Data on crystals that contain sodium: maximum zone-centre phonon frequency without LO shift and density

This table gives maximum zone-centre phonon frequency without LO shift and density for 11 crystals that contain sodium. They were computed in the unnamed plane-wave code at the r2SCAN level.

| crystal | max. phonon at Γ, no LO shift (cm⁻¹) | density (g/cm³) |
|---|---|---|
| NaH (rock salt) | 541.7 | 1.4 |
| Na5LiS6 (Amm2) | 472.9 | 2.0 |
| KNa2Cl3 (Immm) | 221.7 | 2.1 |
| Na2Al2SeS3 (C2) | 448.5 | 2.4 |
| NaMgAs (P4/nmm) | 315.6 | 3.0 |
| NaInS2 (I-42d) | 334.2 | 3.2 |
| NaSnP (P6_3mc) | 323.6 | 3.7 |
| NaCdSi (P4/nmm) | 250.5 | 3.9 |
| NaSrIn2 (Heusler) | 148.8 | 4.7 |
| NaLiSc2Te4 (P4/mmm) | 256.9 | 4.9 |
| Na2Au2TeSe (P4mm) | 167.5 | 7.7 |

The density and the maximum zone-centre phonon frequency without LO shift tend to move in opposite directions: a higher density usually goes with a lower maximum zone-centre phonon frequency without LO shift. Compare NaSnP and KNa2Cl3: the density is 3.7 g/cm³ for NaSnP and 2.1 g/cm³ for KNa2Cl3, while the maximum zone-centre phonon frequency without LO shift is 323.6 cm⁻¹ and 221.7 cm⁻¹. So the crystal with the higher density here has the higher maximum zone-centre phonon frequency without LO shift.